## Calculated density, volume per atom and formation energy for crystals that contain antimony

The table lists the density, volume per atom and formation energy of 8 crystals that contain antimony, calculated with PBE+D3(BJ) in GPAW.

```
crystal      structure  density (g/cm³)  volume per atom (Å³)  formation energy (eV/atom)
Al3SbAs2          P3m1             3.94                24.784                      -0.272
AlGa2Sb2As        P3m1             5.02                26.745                      -0.175
In2SbP            P3m1             5.32                29.836                      -0.067
In3Sb2As          Imm2             5.66                32.434                      -0.085
Sb2As2Te3S3       C2/m             5.71                25.356                      -0.144
BiSbS3             R3m             5.79                24.480                      -0.411
BiSbTe3           P2/m             7.21                32.873                      -0.170
PtSb2            P-3m1            10.60                22.906                      -0.323
```

At -0.067 eV/atom, In2SbP showed the highest formation energy of the table. BiSbS3 showed the lowest formation energy, at -0.411 eV/atom. A larger volume per atom generally went together with a higher formation energy. Against this tendency, the formation energy of BiSbTe3 (-0.170 eV/atom) was lower than that of In2SbP (-0.067 eV/atom), even though its volume per atom was larger (32.873 Å³ against 29.836 Å³). Although Al3SbAs2 and BiSbS3 were nearly matched in volume per atom (24.784 Å³ against 24.480 Å³), the formation energy came out at -0.272 eV/atom for Al3SbAs2 and -0.411 eV/atom for BiSbS3.